Point defects in crystals that contain iridium: defect formation energy, outward shift of the neighbours and maximum shift of a host atom

We calculated the defect formation energy, outward shift of the neighbours and maximum shift of a host atom of 8 point defects in crystals that contain iridium. The method was PBEsol, and the program was the unnamed code.

```
crystal    crystal structure                                                defect  defect formation energy (eV)  mean outward shift of neighbours (Å)  max. shift of a host atom (Å)
LaIr3B2               P6/mmm                           B vacancy, cell of 35 atoms                          1.03                                  0.07                          0.136
CoIrSiGe                P2_1                   Ir-on-Co antisite, cell of 32 atoms                          0.25                                  0.05                          0.099
AlIr               CsCl type                   Al-on-Ir antisite, cell of 64 atoms                          0.21                                  0.05                          0.051
Co3IrSi4                  R3                   Si-on-Co antisite, cell of 32 atoms                          3.61                                  0.03                          0.203
Co3Ir                  P-6m2  Co vacancy (next to 9 Co and 3 Ir), cell of 35 atoms                          1.98                                 -0.01                          0.040
ZnAlIr4B4               C2/m             B vacancy (site 1 of 2), cell of 29 atoms                          1.38                                 -0.01                          0.080
Al4CoIr2                R-3m           Al vacancy (11-fold site), cell of 27 atoms                          3.74                                 -0.01                          0.093
ThGaIr                 P-62m                          Th vacancy, cell of 26 atoms                          4.42                                 -0.02                          0.138
```

In this table, the outward shift of the neighbours mostly falls as the defect formation energy rises. A few crystals may depart from this. An example against the trend is the Si-on-Co antisite in Co3IrSi4. Its defect formation energy of 3.61 eV exceeds the 1.38 eV of the B vacancy in ZnAlIr4B4. Its outward shift of the neighbours of 0.03 Å is nonetheless larger than that of the B vacancy in ZnAlIr4B4, which is -0.01 Å. Of all crystals listed, the B vacancy in LaIr3B2 has the largest outward shift of the neighbours (0.07 Å). The Th vacancy in ThGaIr has the smallest outward shift of the neighbours (-0.02 Å).

The defects considered here carry no charge. Atoms removed or added are exchanged with the pure elements.